This table holds minimum direct gap, surface energy, ionisation energy and electron affinity for 13 films with (11-20) faces. The values come from PBE calculations in VASP.

```
crystal,crystal structure,film,minimum direct gap (eV),surface energy (J/m²),ionisation energy (eV),electron affinity (eV)
AlInCu2Se4(11-20),P-3m1,7.9 Å,1.62,0.0,5.67,4.05
Zn2Hg2TeSe2S(11-20),R3m,4.3 Å,1.67,0.1,5.61,3.94
HgZnTe2(11-20),P3m1,4.5 Å,2.00,0.1,5.46,3.46
CsK3Cl4(11-20),R-3m,6.9 Å,3.99,0.2,5.52,1.53
In4SbAs3(11-20),P3m1,8.9 Å,0.90,0.3,4.96,4.06
Al2BiAs(11-20),R3m,4.3 Å,1.68,0.4,5.07,3.51
Al2GaIn2Sb5(11-20),R3m,6.8 Å,0.44,0.4,4.73,4.53
AlGaSbAs(11-20),R3m,8.4 Å,1.08,0.5,4.90,4.02
Al4SbAsP2(11-20),R3m,8.1 Å,1.19,0.6,5.17,4.24
LiTaO3(11-20),R3c,10.4 Å,3.45,1.1,6.64,3.19
ScAlMgO4(11-20),R3m,8.2 Å,3.58,1.2,5.64,2.06
MgZnCdO3(11-20),P3m1,7.9 Å,0.91,1.3,5.15,4.25
LiAlO2(11-20),R-3m,12.7 Å,3.56,2.0,5.84,2.27
```

The largest electron affinity belongs to Al2GaIn2Sb5(11-20), the smallest to CsK3Cl4(11-20). The minimum direct gap tends to be smaller where the electron affinity is larger. Compare AlInCu2Se4(11-20) and AlGaSbAs(11-20): the electron affinity is 4.05 eV against 4.02 eV, the minimum direct gap 1.62 eV against 1.08 eV, so AlInCu2Se4(11-20) combines a larger electron affinity with a minimum direct gap that is larger.